Calculated Poisson's ratio, effective electron mass, elastic constant C44 and density of crystals of two elements

All Poisson's ratio, effective electron mass, elastic constant C44 and density values for the 8 crystals of two elements below were calculated in VASP 6.6.1 at the PBE+D3(BJ) level.

| crystal | structure | Poisson's ratio | electron mass (mₑ) | C44 (GPa) | density (g/cm³) |
|---|---|---|---|---|---|
| MoS2 | R3m | 0.2046 | 0.61 | 23.40 | 5.2 |
| WS2 | R3m | 0.2025 | 0.53 | 22.49 | 7.9 |
| InS | P-6m2 | 0.2636 | 0.14 | 11.10 | 4.7 |
| SnSe2 | CdI2 type | 0.2600 | 0.26 | 10.77 | 6.0 |
| ZrS2 | CdI2 type | 0.2147 | 0.58 | 12.80 | 3.9 |
| GeS2 | I-42d | 0.2255 | 0.72 | 32.43 | 3.3 |
| BiI3 | P-31m | 0.2646 | 0.35 | 4.41 | 5.8 |
| VBr2 | CdI2 type | 0.2640 | 1.07 | 7.68 | 4.7 |

In general, a higher Poisson's ratio goes along with a lower elastic constant C44 in this set. The tendency does not hold for every pair. GeS2 has the higher Poisson's ratio (0.2255 against 0.2025 for WS2), yet its elastic constant C44 of 32.43 GPa is higher than that of WS2, at 22.49 GPa.